### Computed values of elastic constant C11, bulk modulus and Young's modulus for crystals that contain magnesium

The table below lists the elastic constant C11, bulk modulus and Young's modulus of 13 crystals that contain magnesium, as calculated with SevenNet-l3i5 in SevenNet 0.13.0. The mean atomic mass is not a result of the calculations but follows directly from the chemical formula. Calculations of this kind do not show whether all of these crystals can be made, and some of them exist only on paper.

```json
[
  {"crystal": "LiMg", "structure": "CsCl type", "mean atomic mass (u)": 15.62, "C11 (GPa)": 30.35, "bulk modulus (GPa)": 24.74, "Young's modulus (GPa)": 22.3},
  {"crystal": "Mg5Te4S", "structure": "R3m", "mean atomic mass (u)": 66.40, "C11 (GPa)": 56.59, "bulk modulus (GPa)": 33.24, "Young's modulus (GPa)": 35.0},
  {"crystal": "NaNdMgHg", "structure": "F-43m", "mean atomic mass (u)": 98.03, "C11 (GPa)": 37.77, "bulk modulus (GPa)": 37.33, "Young's modulus (GPa)": 11.3},
  {"crystal": "MgSnAs2", "structure": "P3m1", "mean atomic mass (u)": 73.21, "C11 (GPa)": 68.03, "bulk modulus (GPa)": 44.25, "Young's modulus (GPa)": 38.7},
  {"crystal": "MgZnCdSe3", "structure": "P3m1", "mean atomic mass (u)": 73.17, "C11 (GPa)": 73.40, "bulk modulus (GPa)": 47.20, "Young's modulus (GPa)": 45.4},
  {"crystal": "MgCd2SeS2", "structure": "P3m1", "mean atomic mass (u)": 65.37, "C11 (GPa)": 74.44, "bulk modulus (GPa)": 48.71, "Young's modulus (GPa)": 43.2},
  {"crystal": "MgZn2Se3", "structure": "P3m1", "mean atomic mass (u)": 65.33, "C11 (GPa)": 74.61, "bulk modulus (GPa)": 50.42, "Young's modulus (GPa)": 47.4},
  {"crystal": "MgAg", "structure": "CsCl type", "mean atomic mass (u)": 66.09, "C11 (GPa)": 69.67, "bulk modulus (GPa)": 62.58, "Young's modulus (GPa)": 37.1},
  {"crystal": "MgHfInC", "structure": "P-6m2", "mean atomic mass (u)": 82.41, "C11 (GPa)": 156.51, "bulk modulus (GPa)": 72.33, "Young's modulus (GPa)": 83.7},
  {"crystal": "MgScCu2", "structure": "Heusler", "mean atomic mass (u)": 49.09, "C11 (GPa)": 133.67, "bulk modulus (GPa)": 97.03, "Young's modulus (GPa)": 85.1},
  {"crystal": "Mg8ZnCdO10", "structure": "R-3m", "mean atomic mass (u)": 26.61, "C11 (GPa)": 269.08, "bulk modulus (GPa)": 146.32, "Young's modulus (GPa)": 211.4},
  {"crystal": "Mg2HfGeO6", "structure": "R3", "mean atomic mass (u)": 39.57, "C11 (GPa)": 289.99, "bulk modulus (GPa)": 146.78, "Young's modulus (GPa)": 197.2},
  {"crystal": "Mg2Ga3InO8", "structure": "R-3m", "mean atomic mass (u)": 35.76, "C11 (GPa)": 249.31, "bulk modulus (GPa)": 150.85, "Young's modulus (GPa)": 172.5}
]
```

A higher elastic constant C11 is usually accompanied by a higher bulk modulus in this table. Not every crystal fits. MgCd2SeS2 has a higher elastic constant C11 than MgAg (74.44 GPa against 69.67 GPa), but a lower bulk modulus (48.71 GPa against 62.58 GPa). Splitting the table into the 3 crystals that contain oxygen and the remainder gives mean bulk moduli of 147.98 GPa and 51.78 GPa, respectively. The extremes of the bulk modulus in this set are Mg2Ga3InO8, at 150.85 GPa, and LiMg, at 24.74 GPa, the former being the highest and the latter the lowest.